### Results for crystals that contain aluminium: minimum direct gaps

For 10 crystals that contain aluminium I calculated the minimum direct gaps with PBE+D3(BJ), using GPAW, and the following table sets out the results. The crystal structures had been relaxed beforehand with a different method, r2SCAN. I have included the mean atomic mass, but it was not calculated in the same sense as the other columns. It comes from the formula alone.

```
crystal	mean atomic mass (u)	minimum direct gap (eV)
Mg3Zn3Al4N8 (C2)	27.17	2.187
Al2BAsP2 (Imm2)	33.61	1.412
AlGaS3 (Cc)	38.58	2.275
AlGa3AsP3 (Cm)	50.50	1.577
AlGaAsP (Pmm2)	50.65	1.498
Al2GaBAs4 (Cm)	54.27	0.310
Al3Sb2As (Imm2)	66.56	1.125
AlGa2In2As5 (Cm)	77.07	0.248
Al5GaSb6 (Cm)	77.93	0.997
AlGa2InSb4 (Pmm2)	96.04	0.158
```

On the whole, crystals with a larger minimum direct gap have a lower mean atomic mass, though the rule is not strict. Compare AlGa3AsP3 and Al2BAsP2. The minimum direct gap is 1.577 eV for AlGa3AsP3 and 1.412 eV for Al2BAsP2, the mean atomic mass 50.50 u and 33.61 u. Here the crystal with the larger minimum direct gap has the higher mean atomic mass, contrary to the trend. If we sort the table by minimum direct gap, AlGa2InSb4 comes at one end with 0.158 eV and AlGaS3 at the other with 2.275 eV.